**Point defects in crystals that contain oxygen compared by maximum gap near the Fermi level and maximum atomic spin moment**

The table lists the maximum gap near the Fermi level and maximum atomic spin moment of 8 point defects in crystals that contain oxygen, calculated with r2SCAN+D3(BJ)-ATM in the unnamed plane-wave code. Before the calculations, the structures were relaxed using PBE.

| crystal | crystal structure | defect | max. gap near the Fermi level (eV) | max. spin moment of an atom (μB) |
|---|---|---|---|---|
| SiO2 | P3_221 | Si vacancy, cell of 26 atoms | 3.713 | 0.77 |
| TaNbAl2N4O2 | P1 | Al vacancy (site 1 of 2), cell of 29 atoms | 2.174 | 0.65 |
| Be2Al3GaO8 | Pm | Cd-doped, cell of 42 atoms | 3.530 | 0.57 |
| Li2PdO2 | Immm | 10% N | 0.934 | 0.44 |
| MgZn2CdO4 | Amm2 | 25% Ag | 0.596 | 0.30 |
| Al2O3 | C2/m | F interstitial, cell of 31 atoms | 5.132 | 0.27 |
| Zn2Al3InO8 | Cm | Li-doped, cell of 28 atoms | 3.028 | 0.18 |
| LaPO4 | I4_1/amd | Cl-doped, cell of 36 atoms | 2.144 | 0.12 |

With 5.132 eV, the F interstitial in Al2O3 has the largest maximum gap near the Fermi level in the table, while MgZn2CdO4 with 25% Ag has the smallest, 0.596 eV. Comparing the maximum gap near the Fermi level with the maximum atomic spin moment for these crystals gives no clear relation. The Al vacancy in TaNbAl2N4O2 and Cl-doped LaPO4 differ little in maximum gap near the Fermi level (2.174 eV against 2.144 eV) but clearly in maximum atomic spin moment (0.65 μB against 0.12 μB).